This table summarises the electron affinity, ionisation energy and band gap of 14 films with (010) faces that contain phosphorus. Each value comes from an HSE06@PBE calculation run in GPAW 26.7.0. The geometries used here were obtained from an earlier relaxation with PBE.

<table>
<tr><th>crystal</th><th>crystal structure</th><th>film</th><th>electron affinity (eV)</th><th>ionisation energy (eV)</th><th>band gap (eV)</th></tr>
<tr><td>Al2GaAs2P(010)</td><td>Cm</td><td>4.0 Å</td><td>3.36</td><td>6.078</td><td>2.716</td></tr>
<tr><td>GaAlP2(010)</td><td>Pmc2_1</td><td>6.7 Å</td><td>3.69</td><td>6.051</td><td>2.362</td></tr>
<tr><td>GaInAsP(010)</td><td>Cm</td><td>8.2 Å</td><td>3.66</td><td>5.556</td><td>1.891</td></tr>
<tr><td>Al3GaAs3P(010)</td><td>Cm</td><td>8.0 Å</td><td>3.90</td><td>5.758</td><td>1.859</td></tr>
<tr><td>Al2InP3(010)</td><td>Imm2</td><td>12.0 Å</td><td>4.18</td><td>5.967</td><td>1.783</td></tr>
<tr><td>AlGa4P5(010)</td><td>Imm2</td><td>9.7 Å</td><td>4.24</td><td>5.901</td><td>1.661</td></tr>
<tr><td>AlGa2As2P(010)</td><td>Imm2</td><td>12.0 Å</td><td>3.88</td><td>5.523</td><td>1.639</td></tr>
<tr><td>Al5Ga5In5As9P6(010)</td><td>–</td><td>10 Å, P at the surface</td><td>4.03</td><td>5.477</td><td>1.451</td></tr>
<tr><td>AlGaInP3(010)</td><td>Cm</td><td>6.0 Å</td><td>4.57</td><td>5.923</td><td>1.352</td></tr>
<tr><td>Al4SbAsP2(010)</td><td>Cm</td><td>10.1 Å</td><td>4.28</td><td>5.601</td><td>1.323</td></tr>
<tr><td>Al2GaInP4(010)</td><td>Cm</td><td>6.0 Å</td><td>4.69</td><td>5.953</td><td>1.258</td></tr>
<tr><td>Ga3In2P5(010)</td><td>Cm</td><td>6.0 Å</td><td>4.51</td><td>5.754</td><td>1.244</td></tr>
<tr><td>Al2GaP3(010)</td><td>Cc</td><td>5.8 Å</td><td>4.92</td><td>6.020</td><td>1.102</td></tr>
<tr><td>Al2InSbP2(010)</td><td>–</td><td>12 Å, Sb at the surface</td><td>3.91</td><td>4.793</td><td>0.881</td></tr>
</table>

At 4.92 eV, the electron affinity of Al2GaP3(010) is the largest in the set. At the other end, Al2GaAs2P(010) has an electron affinity of 3.36 eV. Sorting the table by electron affinity shows the band gap generally decreasing, with some exceptions. For AlGaInP3(010) and Al2InSbP2(010) the pattern is reversed: AlGaInP3(010) has the larger electron affinity (4.57 eV vs 3.91 eV) but the larger band gap (1.352 eV vs 0.881 eV). A near-identical electron affinity, 3.90 eV for Al3GaAs3P(010) and 3.91 eV for Al2InSbP2(010), does not bring a similar band gap. The values are 1.859 eV and 0.881 eV. The mean electron affinity is 3.85 eV among the 6 crystals that contain arsenic and 4.34 eV among the rest.